**Crystals of three elements, with calculated bulk modulus, elastic constant C33 and shear modulus**

Calculated data: bulk modulus, elastic constant C33 and shear modulus of 8 crystals of three elements. Method: revPBE+D3(BJ). Program: CP2K.

```
crystal   structure  bulk modulus (GPa)  C33 (GPa)  shear modulus (GPa)
AgIO4         I-42m                35.5       41.9                  7.0
Cd2SeS        P-4m2                54.0       62.8                 12.9
InAlSb2       P-4m2                50.1       71.3                 24.7
Zn2SeS        P-4m2                72.7       95.5                 29.0
AlIn2As3       P3m1                62.5      119.0                 29.9
AlBSb2        P-4m2                74.2      137.9                 46.1
Al2AsP          R3m                84.4      166.5                 46.2
ZnGeP2        I-42d                87.2      131.2                 53.0
```

There is a tendency here. Crystals with a higher shear modulus usually have a higher elastic constant C33. Compare ZnGeP2 with AlBSb2. ZnGeP2 has the higher shear modulus (53.0 GPa against 46.1 GPa), but its elastic constant C33 is lower (131.2 GPa against 137.9 GPa).